### Computed defect formation energy and maximum shift of a host atom for point defects in crystals that contain protactinium

Using the unnamed code, I obtained the defect formation energy and maximum shift of a host atom of 6 point defects in crystals that contain protactinium at the PBEsol level. These calculated values are listed in the table.

| crystal | crystal structure | defect | defect formation energy (eV) | max. shift of a host atom (Å) |
|---|---|---|---|---|
| PaBr4 | I4_1/amd | Pa interstitial, cell of 31 atoms | 8.983 | 0.6 |
| PaNa3F8 | I4/mmm | F vacancy, cell of 23 atoms | 4.597 | 0.4 |
| Pa3Sb4 | I-43d | Sb vacancy, cell of 27 atoms | 3.089 | 0.3 |
| PaIr3 | P4/mmm | Ir vacancy (site 1 of 2), +2.4% biaxial strain in the (001) plane, cell of 31 atoms | 2.240 | 0.1 |
| PaN | rock salt | N vacancy, cell of 31 atoms | 1.133 | 0.0 |
| PaYO4 | I4_1/amd | Li interstitial, cell of 25 atoms | 1.131 | 0.1 |

The defect formation energy and the maximum shift of a host atom broadly go together in this table. A higher defect formation energy usually comes with a larger maximum shift of a host atom. I find a departure from this tendency in the N vacancy in PaN and the Li interstitial in PaYO4. The defect formation energy is 1.133 eV for the N vacancy in PaN and 1.131 eV for the Li interstitial in PaYO4, so it is higher for the N vacancy in PaN, yet the maximum shift of a host atom of the N vacancy in PaN, 0.0 Å, is smaller than the 0.1 Å of the Li interstitial in PaYO4. In this set, the defect formation energy is highest for the Pa interstitial in PaBr4 and lowest for the Li interstitial in PaYO4, at 8.983 eV and 1.131 eV respectively. Defect energies are for neutral defects, with atoms taken from or returned to the pure elements.